### Point defects in crystals that contain tantalum: gap between filled and empty levels and maximum atomic spin moment

For 9 point defects in crystals that contain tantalum, gap between filled and empty levels and maximum atomic spin moment were calculated with r2SCAN+rVV10 using the unnamed code and are tabulated below. The crystal structures had been relaxed with r2SCAN before these calculations.

| crystal | crystal structure | defect | gap between filled and empty levels (eV) | max. spin moment of an atom (μB) |
|---|---|---|---|---|
| TaCr3Ag2S8 | R-3m | Cr-on-Ag antisite, cell of 28 atoms | 0.000 | 3.60 |
| YScTa2O8 | P2 | Zr-doped, cell of 48 atoms | 0.000 | 0.06 |
| Ta3VO10 | Amm2 | Hf-doped, cell of 42 atoms | 0.535 | 0.23 |
| Y2TaNbO8 | C2 | Br-doped, cell of 24 atoms | 0.895 | 0.36 |
| TaInO4 | P2/c | In vacancy, cell of 23 atoms | 0.819 | 0.64 |
| ScZrTaO6 | P4_2nm | Ta vacancy, cell of 35 atoms | 0.776 | 1.11 |
| Ta2NiO6 | P4_2/mnm | 12.5% Cr | 0.000 | 2.56 |
| Lu2TaNbO8 | P2 | Br-doped, cell of 24 atoms | 0.763 | 0.38 |
| Ta3NbN4O4 | Cm | Ti-doped, cell of 48 atoms | 0.000 | 0.21 |

Across the table, gap between filled and empty levels and maximum atomic spin moment vary without a clear relation.